Each row of the table is one of 11 crystals of space group Cm, and the columns give its formation energy and volume per atom. The numbers were calculated in SIESTA with PBE+D3.

```json
[
  {"crystal": "AlGaIn2Sb4", "formation energy (eV/atom)": -0.132, "volume per atom (Å³)": 32.8},
  {"crystal": "AlGa5Sb6", "formation energy (eV/atom)": -0.154, "volume per atom (Å³)": 29.9},
  {"crystal": "AlGaIn2As4", "formation energy (eV/atom)": -0.318, "volume per atom (Å³)": 26.3},
  {"crystal": "In3Sb3Te5SeS3", "formation energy (eV/atom)": -0.336, "volume per atom (Å³)": 28.7},
  {"crystal": "AlGaIn2P4", "formation energy (eV/atom)": -0.359, "volume per atom (Å³)": 23.4},
  {"crystal": "In3Sb3Te4SeS4", "formation energy (eV/atom)": -0.378, "volume per atom (Å³)": 27.9},
  {"crystal": "In3Sb3SeS8", "formation energy (eV/atom)": -0.532, "volume per atom (Å³)": 24.1},
  {"crystal": "AlGa5N6", "formation energy (eV/atom)": -0.826, "volume per atom (Å³)": 11.5},
  {"crystal": "MgZnSe2", "formation energy (eV/atom)": -0.955, "volume per atom (Å³)": 24.9},
  {"crystal": "Mg2Zn3CdO6", "formation energy (eV/atom)": -1.920, "volume per atom (Å³)": 12.8},
  {"crystal": "Na4SiGeO6", "formation energy (eV/atom)": -2.167, "volume per atom (Å³)": 13.5}
]
```

The volume per atom ranges from 11.5 Å³ for AlGa5N6 to 32.8 Å³ for AlGaIn2Sb4. As a rule, the formation energy is higher where the volume per atom is larger. This is a tendency, not a strict law. MgZnSe2 and AlGaIn2P4 are an example where the tendency fails: the volume per atom of MgZnSe2 is larger (24.9 Å³ against 23.4 Å³), and still its formation energy, -0.955 eV/atom, is lower than the -0.359 eV/atom found for AlGaIn2P4. Moving one element down a group of the periodic table while keeping the rest fixed gives AlGaIn2P4 23.4 Å³, AlGaIn2As4 26.3 Å³, AlGaIn2Sb4 32.8 Å³. The volume per atom grows at every step. The 5 crystals that contain antimony have a mean volume per atom of 28.7 Å³. The others have a mean of 18.7 Å³.